For 20 crystals that contain zirconium, PBE calculations in GPAW 26.7.0 with local orbitals yield the band gaps shown in the table. The crystal structures come from an earlier relaxation with PBEsol. The formula alone sets the mean atomic mass, so this column is not a calculated result.

```
crystal        structure  band gap (eV)  mean atomic mass (u)
ZrPtGe2           Pmn2_1            0.0                   108
ZrHfSe4            I-4m2            0.0                    98
Zr2SiSnO8           Pmmm            1.5                    38
ZrHfTiSnO8            P2            3.1                    47
ZrCoP       half-Heusler            1.3                    60
ZrHfO4              Pmmn            4.1                    56
Zr2GaBi             Amm2            0.0                   115
ZrSi3O8               C2            5.2                    25
ZrHfGe2O8            I-4            4.0                    45
CaZrHfPbO6           I-4            3.4                    61
Zr4CuAuSe8         F-43m            0.0                    90
ZrHfSiGeO8         I-4m2            4.6                    42
ZrSiC2            P6_3mc            0.8                    36
ZrSiTe            P4/nmm            0.0                    82
ZrHfN2              Fdd2            0.0                    74
MgZrHfPbO6           I-4            3.1                    60
MgZr2O5             Cmcm            4.2                    36
ZrTiS4            P2_1/m            0.5                    45
ZrHfO4            P2_1/c            3.6                    56
Zr4Ge3Sn            P3m1            0.0                    88
```

Crystals that contain oxygen, 10 in all, average 3.7 eV in band gap, against 0.3 eV for the remainder. A larger band gap usually goes with a lower mean atomic mass in this set. ZrHfO4 (Pmmn) and ZrSiC2 go the other way. ZrHfO4 (Pmmn) has the larger band gap, 4.1 eV against 0.8 eV, and still its mean atomic mass is higher, 56 u against 36 u. The band gaps here come from PBE, which usually gives values smaller than measured ones.